**Outward shift of the neighbours, maximum shift of a host atom and defect formation energy across point defects in crystals that contain scandium**

For 10 point defects in crystals that contain scandium we have calculated the outward shift of the neighbours, maximum shift of a host atom and defect formation energy with PET-MAD-S 1.6+D3(BJ), using UPET, and the results are collected in the following table.

```
crystal     crystal structure                                                                                         defect  mean outward shift of neighbours (Å)  max. shift of a host atom (Å)  defect formation energy (eV)
Y2ScInN4                  R3m                                                            Sc-on-In antisite, cell of 32 atoms                                −0.040                          0.044                        −4.267
Y9Sc2InN12               C2/m                                               Sc-on-Y antisite (site 2 of 4), cell of 24 atoms                                −0.075                          0.112                        −0.103
LuY2ScO6                   R3                                               Sc-on-Y antisite (site 1 of 2), cell of 30 atoms                                −0.125                          0.152                         0.175
NaScZn4As4               P2/m                              Zn-on-As antisite (next to 1 Na, 2 Sc and 4 Zn), cell of 30 atoms                                −0.015                          0.121                         2.625
ScAlInN3                 P3m1  N vacancy (next to 3 In and 3 Sc), −1.5% biaxial strain in the (0001) plane, cell of 23 atoms                                −0.021                          0.087                         2.841
ScGa3C3              P6_3/mmc                                                            Ga-on-Sc antisite, cell of 56 atoms                                −0.009                          0.022                         4.781
MgSc2S4                spinel                                                                   Mg vacancy, cell of 27 atoms                                −0.013                          0.074                         5.806
ScZrAgSe4                Imma                                                                   Zr vacancy, cell of 27 atoms                                −0.043                          0.281                         7.683
YSc2GaN4                  R3m                                                                    Y vacancy, cell of 31 atoms                                 0.103                          0.139                         8.004
Sc3AlGa2N6               C2/m                                                     Sc vacancy (site 2 of 2), cell of 35 atoms                                 0.105                          0.114                         9.403
```

- We can see a general tendency here: where the defect formation energy is higher, the outward shift of the neighbours is mostly larger as well.
- Looking closely, the Zr vacancy in ScZrAgSe4 and the Zn-on-As antisite in NaScZn4As4 do not fit the pattern. The defect formation energy is 7.683 eV for the Zr vacancy in ScZrAgSe4 and 2.625 eV for the Zn-on-As antisite in NaScZn4As4, while the outward shift of the neighbours is −0.043 Å for the Zr vacancy in ScZrAgSe4 and −0.015 Å for the Zn-on-As antisite in NaScZn4As4, so the outward shift of the neighbours of the Zr vacancy in ScZrAgSe4 is smaller.
- The crystals the Sc-on-Y antisite in LuY2ScO6 and the Sc-on-In antisite in Y2ScInN4 also go against the tendency. With 0.175 eV against −4.267 eV, the Sc-on-Y antisite in LuY2ScO6 has the higher defect formation energy of the two, but its outward shift of the neighbours (−0.125 Å) is smaller than the −0.040 Å of the Sc-on-In antisite in Y2ScInN4.
- Of the crystals in the table, the Sc vacancy in Sc3AlGa2N6 has the largest outward shift of the neighbours, 0.105 Å, and the Sc-on-Y antisite in LuY2ScO6 the smallest, −0.125 Å.